Band gaps for crystals that contain phosphorus

The table below lists the band gaps of 7 crystals that contain phosphorus, calculated at the HSE06 level with VASP. The mean atomic mass column comes from the formula alone and involves no calculation.

```
crystal                   band gap (eV)  mean atomic mass (u)
Al2PN (Cm)                         0.91                  24.7
AlGa4P4N (R3m)                     0.93                  44.4
Ga3CuAsPTe2 (I2_12_12_1)           1.09                  79.2
Ba4P2O (Cmce)                      1.65                  89.6
ZnP2 (Pna2_1)                      2.25                  42.4
Al2InP3 (I-4m2)                    2.26                  43.6
Ba2CuP2O8 (C2/m)                   3.62                  40.6
```

The band gap and the mean atomic mass do not appear to be related in any consistent way here. For band gap, the extremes are Ba2CuP2O8 at 3.62 eV and Al2PN at 0.91 eV, the former being the largest and the latter the smallest in the table.